**Transverse speed of sound, Young's modulus and maximum zone-centre phonon frequency without LO shift in a set of crystals that contain niobium**

We consider 9 crystals that contain niobium. Their transverse speed of sound, Young's modulus and maximum zone-centre phonon frequency without LO shift were calculated with UPET at the PET-OMat-S level and are listed below.

| crystal | structure | transverse speed of sound (km/s) | Young's modulus (GPa) | max. phonon at Γ, no LO shift (cm⁻¹) |
|---|---|---|---|---|
| TaNbN2 | Cmc2_1 | 4.413 | 543 | 586.8 |
| TiTaNbC3 | I4mm | 4.447 | 441 | 666.0 |
| Ti4NbN5 | I4/m | 5.047 | 384 | 573.8 |
| HfNbN2 | P-6 | 3.763 | 364 | 661.2 |
| Nb4AlN5 | C2/m | 4.065 | 316 | 636.4 |
| Nb2Al3Ni | P6_3/mmc | 4.233 | 261 | 515.6 |
| Nb3AsP2 | Cc | 3.790 | 249 | 374.4 |
| NbAl5 | P6_322 | 4.500 | 188 | 346.3 |
| Nb2CoNi | Pmmm | 2.110 | 110 | 264.1 |

- TiTaNbC3 shows the highest maximum zone-centre phonon frequency without LO shift in the table (666.0 cm⁻¹), while the lowest belongs to Nb2CoNi (264.1 cm⁻¹).
- On the whole, the crystals with the higher Young's modulus are also those with the higher maximum zone-centre phonon frequency without LO shift.
- Compare TaNbN2 with HfNbN2. The Young's modulus is higher for TaNbN2 (543 GPa, against 364 GPa), while the maximum zone-centre phonon frequency without LO shift of TaNbN2 is lower (586.8 cm⁻¹, against 661.2 cm⁻¹).
- A mean maximum zone-centre phonon frequency without LO shift of 614.5 cm⁻¹ is found for the 4 crystals that contain nitrogen, compared with 433.3 cm⁻¹ for the rest.